The table below collects the gap between filled and empty levels and maximum atomic spin moment for 10 point defects in crystals that contain nitrogen, computed with PBE in SIESTA 5.4.2. Before any of these calculations, the crystal structures had been relaxed with LDA, which is another method.

\begin{tabular}{lrrrr}
\hline
crystal & crystal structure & defect & gap between filled and empty levels (eV) & max. spin moment of an atom (μB) \\
\hline
Si3Ge3N8 & R3 & Ge vacancy, cell of 27 atoms & 0.000 & 0.645 \\
HfSi2N4 & Pm & 25\% Ga & 0.000 & 0.484 \\
AlBN2 & P-4m2 & Al vacancy, −1.2\% biaxial strain in the (001) plane, cell of 63 atoms & 0.000 & 0.196 \\
Si2N2O & Cmc2\_1 & F-doped, cell of 30 atoms & 0.185 & 0.221 \\
GaAlN2 & P3m1 & Ga vacancy, cell of 35 atoms & 0.228 & 0.603 \\
Sc2InN3 & P-3m1 & N interstitial, +3\% biaxial strain in the (0001) plane, cell of 25 atoms & 0.246 & 0.355 \\
Al5GaN6 & Cm & Al vacancy (site 5 of 5), cell of 35 atoms & 0.331 & 0.543 \\
Al2GaInN4 & P-42m & N interstitial, cell of 33 atoms & 0.703 & 0.372 \\
Si9Ge3N16 & P1 & C-doped, cell of 28 atoms & 0.815 & 0.551 \\
SiGeN2O & Cc & N interstitial, cell of 31 atoms & 1.408 & 0.517 \\
\hline
\end{tabular}

As for gap between filled and empty levels and maximum atomic spin moment, I can't see a clear link between them in these numbers. If we look down the maximum atomic spin moment column, the Ge vacancy in Si3Ge3N8 has the largest maximum atomic spin moment, 0.645 μB, while the Al vacancy in AlBN2 has the smallest maximum atomic spin moment, 0.196 μB.